We compute the density and mean nearest-neighbour distance of 9 crystals that contain nitrogen with PBEsol, using SIESTA 5.4.2, and collect the results in the table.

```
crystal           density (g/cm³)  mean nearest-neighbour distance (Å)
Ca2MgC3N6 (C2/m)             2.37                                1.529
SiGeN2O (Cc)                 3.78                                1.711
ZrSi2N4 (P2_1/m)             3.87                                1.789
Sc5AlN6 (C2/m)               4.32                                2.185
YGaN2 (P3m1)                 5.24                                2.032
Sc3InN4 (Cmmm)               5.48                                2.234
Ti2Nb2CN3 (Cmmm)             6.84                                2.142
ZrHf2TiN4 (C2/m)            10.33                                2.201
NbWCN (P3m1)                11.89                                2.188
```

Sc3InN4 shows the largest mean nearest-neighbour distance in the table (2.234 Å), while Ca2MgC3N6 shows the smallest (1.529 Å). Crystals with a larger mean nearest-neighbour distance mostly have a higher density as well. One exception involves Sc3InN4 and NbWCN. The mean nearest-neighbour distance of Sc3InN4 is larger (2.234 Å against 2.188 Å), but its density is lower (5.48 g/cm³ against 11.89 g/cm³). Despite a similar mean nearest-neighbour distance, 2.185 Å for Sc5AlN6 and 2.201 Å for ZrHf2TiN4, the two differ clearly in the density: 4.32 g/cm³ against 10.33 g/cm³.